For 11 films with (110) faces, I calculated the ionisation energy, minimum direct gap and electron affinity with PBE, using VASP. The values are collected below. Structural relaxation was carried out separately, with PBEsol, prior to these calculations.

```json
[
  {"crystal": "InP(110)", "crystal structure": "zinc blende", "film": "22.9 Å", "ionisation energy (eV)": 5.157, "minimum direct gap (eV)": 0.951, "electron affinity (eV)": 4.21},
  {"crystal": "SrCaF4(110)", "crystal structure": "–", "film": "8 Å, Ca at the surface", "ionisation energy (eV)": 6.851, "minimum direct gap (eV)": 5.621, "electron affinity (eV)": 1.23},
  {"crystal": "CuCl(110)", "crystal structure": "zinc blende", "film": "16.9 Å", "ionisation energy (eV)": 5.369, "minimum direct gap (eV)": 1.433, "electron affinity (eV)": 3.94},
  {"crystal": "GaCuSe2(110)", "crystal structure": "I-42d", "film": "11.9 Å", "ionisation energy (eV)": 5.107, "minimum direct gap (eV)": 0.933, "electron affinity (eV)": 4.17},
  {"crystal": "CuBS2(110)", "crystal structure": "I-42d", "film": "7.0 Å", "ionisation energy (eV)": 5.341, "minimum direct gap (eV)": 1.502, "electron affinity (eV)": 3.90},
  {"crystal": "InN(110)", "crystal structure": "zinc blende", "film": "5.3 Å", "ionisation energy (eV)": 5.140, "minimum direct gap (eV)": 0.753, "electron affinity (eV)": 4.51},
  {"crystal": "CsBr(110)", "crystal structure": "CsCl type", "film": "9.0 Å", "ionisation energy (eV)": 5.151, "minimum direct gap (eV)": 3.880, "electron affinity (eV)": 1.27},
  {"crystal": "NaLiCl2(110)", "crystal structure": "P4/mmm", "film": "10.7 Å", "ionisation energy (eV)": 6.741, "minimum direct gap (eV)": 5.377, "electron affinity (eV)": 1.36},
  {"crystal": "CaHF(110)", "crystal structure": "half-Heusler", "film": "7.6 Å", "ionisation energy (eV)": 4.924, "minimum direct gap (eV)": 4.204, "electron affinity (eV)": 0.98},
  {"crystal": "BaSrF4(110)", "crystal structure": "–", "film": "8 Å, Ba at the surface", "ionisation energy (eV)": 6.105, "minimum direct gap (eV)": 5.357, "electron affinity (eV)": 0.77},
  {"crystal": "CdS(110)", "crystal structure": "zinc blende", "film": "12.4 Å", "ionisation energy (eV)": 5.963, "minimum direct gap (eV)": 1.577, "electron affinity (eV)": 4.39}
]
```

BaSrF4(110) shows the smallest electron affinity (0.77 eV), and InN(110) the largest (4.51 eV). As a rule, though not without exceptions, a larger electron affinity goes together with a smaller minimum direct gap in this table. An exception is SrCaF4(110): its electron affinity (1.23 eV) is larger than that of BaSrF4(110) (0.77 eV), yet its minimum direct gap (5.621 eV) is larger than that of BaSrF4(110) (5.357 eV). A mean electron affinity of 0.99 eV is found for the 3 crystals that contain fluorine, compared with 3.47 eV for the remainder.